Point defects in crystals that contain oxygen: maximum gap near the Fermi level and substitution energy

We used Quantum ESPRESSO 7.5 with PBEsol to calculate the maximum gap near the Fermi level and substitution energy of 18 point defects in crystals that contain oxygen. The table shows the values.

\begin{tabular}{lrrrr}
\hline
crystal & crystal structure & defect & max. gap near the Fermi level (eV) & substitution energy (eV) \\
\hline
FeSbO3 & R3c & Sn-doped, cell of 30 atoms & 0.4 & 0.2 \\
SrTiO3 & I4/mcm & Ni-doped, cell of 40 atoms & 0.5 & 8.0 \\
AlGaCu2O4 & P-3m1 & Sn-doped, cell of 32 atoms & 0.6 & 2.9 \\
MgZnO2 & P-6m2 & Cl-doped, cell of 32 atoms & 1.1 & 4.2 \\
LiZn3SbO6 & R-3c & Cd-doped, cell of 44 atoms & 1.2 & 3.6 \\
Ti2CdSnO6 & R3 & Sb-doped, cell of 40 atoms & 1.3 & 1.5 \\
LaCrO3 & R-3c & Ga-doped, cell of 40 atoms & 1.3 & 0.6 \\
MgZn2O3 & P3m1 & Li-doped, cell of 36 atoms & 1.4 & 3.3 \\
MgTiO3 & C2/m & P-doped, cell of 30 atoms & 1.6 & 7.1 \\
TaNbO5 & Pm & Zr-doped, cell of 28 atoms & 1.8 & 0.8 \\
TiWO5 & Cc & Ta-doped, cell of 28 atoms & 2.0 & -0.6 \\
Li2WSnO6 & R3 & Cd-doped, cell of 40 atoms & 2.6 & 3.4 \\
MgHfTiO5 & C2/m & Zr-doped, cell of 48 atoms & 3.0 & 0.4 \\
Mg4ZnO5 & R-3m & Li-doped, cell of 40 atoms & 3.5 & 3.3 \\
ZrHfO4 & Pc & F-doped, cell of 24 atoms & 3.8 & 1.3 \\
Zr2HfSiO8 & I-4 & Ga-doped, cell of 48 atoms & 4.2 & 4.9 \\
GeC3O8 & C2 & Al-doped, cell of 24 atoms & 4.2 & -4.6 \\
YAlO3 & Imma & Ca-doped, cell of 40 atoms & 4.5 & 3.6 \\
\hline
\end{tabular}

Ca-doped YAlO3 has the largest maximum gap near the Fermi level, at 4.5 eV, and Sn-doped FeSbO3 the smallest, at 0.4 eV. In this set, the maximum gap near the Fermi level does not follow the substitution energy in any clear way. For the 3 crystals that contain hafnium, the mean maximum gap near the Fermi level is 3.7 eV, against 1.9 eV for the rest.